I ran PBE calculations in VASP 6.6.1 for 11 crystals that contain carbon, and the table collects the resulting density of states near the Fermi level and volume per atom.

| crystal | DOS within 0.2 eV of the Fermi level (states/eV per atom) | volume per atom (Å³) |
|---|---|---|
| TaGaGeC (P3m1) | 0.40 | 17.392 |
| La3V3Tl2C2 (P-4m2) | 0.73 | 21.343 |
| Ge2Pb5C3 (Imm2) | 0.17 | 24.178 |
| W2MoSiC2 (Amm2) | 0.43 | 12.306 |
| Ta4WC5 (I4/m) | 0.35 | 11.082 |
| WCS (C2/m) | 0.42 | 11.956 |
| V8CN (P4/mmm) | 1.30 | 12.318 |
| NbWCN (R3m) | 0.36 | 10.913 |
| Cr2AlC (P6_3/mmc) | 0.84 | 11.095 |
| CaC2 (Cmcm) | 0.19 | 13.063 |
| Hf2SiC (Pmmn) | 0.27 | 15.781 |

V8CN has the highest density of states near the Fermi level here (1.30 states/eV per atom), while Ge2Pb5C3 sits at the other end with 0.17 states/eV per atom. Here the density of states near the Fermi level and the volume per atom appear to go their own ways.